## Lattice parameter a and maximum zone-centre phonon frequency without LO shift for crystals of the CsCl type

The table lists 9 crystals of the CsCl type with their lattice parameter a and maximum zone-centre phonon frequency without LO shift, calculated with MACE-MPA-0 in MACE.

| crystal | a (Å) | max. phonon at Γ, no LO shift (cm⁻¹) |
|---|---|---|
| AlNi | 2.885 | 274.9 |
| AlPd | 3.062 | 210.2 |
| DyMg | 3.795 | 204.4 |
| AlPt | 3.078 | 189.0 |
| VRu | 3.005 | 136.9 |
| ZrCo | 3.194 | 129.0 |
| GdIn | 3.812 | 104.3 |
| TmCd | 3.700 | 101.1 |
| RbBr | 4.188 | 65.6 |

Where the maximum zone-centre phonon frequency without LO shift is higher, the lattice parameter a is mostly smaller. DyMg and VRu run against this. DyMg has the higher maximum zone-centre phonon frequency without LO shift (204.4 cm⁻¹ against 136.9 cm⁻¹), but its lattice parameter a, 3.795 Å, is larger than the 3.005 Å of VRu. The maximum zone-centre phonon frequency without LO shift ranges from 65.6 cm⁻¹ for RbBr to 274.9 cm⁻¹ for AlNi. With only one element changing down its group, the maximum zone-centre phonon frequency without LO shift decreases throughout: AlNi 274.9 cm⁻¹, AlPd 210.2 cm⁻¹, AlPt 189.0 cm⁻¹.